Crystals of two elements: calculated density of states near the Fermi level, degree of spin polarisation near the Fermi level and maximum atomic spin moment

I ran r2SCAN+rVV10 calculations in the unnamed code for 9 crystals of two elements, and the table below gives the density of states near the Fermi level, degree of spin polarisation near the Fermi level and maximum atomic spin moment that came out of them. The geometries come from an earlier relaxation with PBEsol, not from these calculations. The mean atomic mass follows from the formula of each crystal and is not one of the calculated results.

| crystal | structure | DOS within 0.2 eV of the Fermi level (states/eV per atom) | degree of spin polarisation (%) | mean atomic mass (u) | max. spin moment of an atom (μB) |
|---|---|---|---|---|---|
| CoRu | P3m1 | 0.92 | 13 | 80.0 | 1.85 |
| MnPt3 | Cu3Au type | 0.67 | 23 | 160.0 | 4.02 |
| GaFe3 | Cu3Au type | 0.35 | 51 | 59.3 | 2.56 |
| GdNi5 | P6/mmm | 0.73 | 47 | 75.1 | 6.94 |
| La2Co3 | Cmce | 0.88 | 28 | 90.9 | 1.26 |
| Ni3Pd4 | R-3m | 0.90 | 67 | 86.0 | 1.13 |
| Co2Cu | P2/m | 0.66 | 60 | 60.5 | 1.95 |
| NiPd | P4/mmm | 1.26 | 78 | 82.6 | 0.95 |
| VO2 | P4_2/mnm | 0.43 | 100 | 27.6 | 0.88 |

The maximum atomic spin moment and the degree of spin polarisation near the Fermi level broadly run against each other here, so that a larger maximum atomic spin moment usually comes with a lower degree of spin polarisation near the Fermi level. GdNi5 and CoRu go against the trend. With a maximum atomic spin moment of 6.94 μB, GdNi5 lies above CoRu at 1.85 μB, while its degree of spin polarisation near the Fermi level is higher, at 47 % against 13 %.